The following table presents the band gap and density of 13 crystals of space group P6_3/mmc that contain tellurium, as calculated with LDA using CP2K.

| crystal | band gap (eV) | density (g/cm³) |
|---|---|---|
| Ni2SbTe2 | 0.000 | 8.220 |
| SnTe | 0.220 | 5.357 |
| NiTe2 | 0.000 | 7.688 |
| ZrTe2 | 0.000 | 6.516 |
| Rb2Te | 1.297 | 4.262 |
| InTe | 0.203 | 5.833 |
| Cs2Te | 1.826 | 4.923 |
| Na2Te | 0.875 | 3.667 |
| SbTe | 0.000 | 5.586 |
| CaTe | 1.711 | 3.728 |
| K2Te | 1.496 | 3.327 |
| FeTe2 | 0.000 | 7.459 |
| MgTe2 | 0.000 | 4.780 |

Of all the entries, Ni2SbTe2 shows the highest density (8.220 g/cm³), while K2Te shows the lowest density (3.327 g/cm³). Crystals with a higher density generally have a smaller band gap, although the relation is not strict. Cs2Te and Na2Te do not follow the tendency. The density is 4.923 g/cm³ for Cs2Te and 3.667 g/cm³ for Na2Te, so higher for Cs2Te, while the band gap of Cs2Te (1.826 eV) is larger than that of Na2Te (0.875 eV). For the crystals Na2Te 3.667 g/cm³, K2Te 3.327 g/cm³, Rb2Te 4.262 g/cm³, Cs2Te 4.923 g/cm³, related by substitution of one element down a group of the periodic table, the density follows no monotonic course. Although the density of Na2Te (3.667 g/cm³) is close to that of CaTe (3.728 g/cm³), the two crystals differ markedly in band gap: 0.875 eV against 1.711 eV.